### Formation energy and shear modulus of crystals of space group Pm

Calculated formation energy and shear modulus of 9 crystals of space group Pm. Method PET-OMat-S, program UPET.

```
crystal,formation energy (eV/atom),shear modulus (GPa)
Ga3As3N8,0.2712,57.9
Co6NiCu,0.0566,85.1
Fe3Co4Pd,0.0290,61.9
Fe3Co3Ni5Pt,-0.0889,90.1
Cu5Au3Sn8,-0.0972,25.7
NiPt2RuGe4,-0.3612,52.2
Al3InAs2P2,-0.4612,38.8
Hf3MoSi4,-0.6519,93.1
Y4Sc2InBN8,-1.3436,52.5
```

The highest shear modulus belongs to Hf3MoSi4 at 93.1 GPa, the lowest shear modulus to Cu5Au3Sn8 at 25.7 GPa. In this table, shear modulus does not follow formation energy in any clear way. Averaged over the 3 crystals that contain cobalt, shear modulus is 79.0 GPa. The remaining crystals average 53.4 GPa.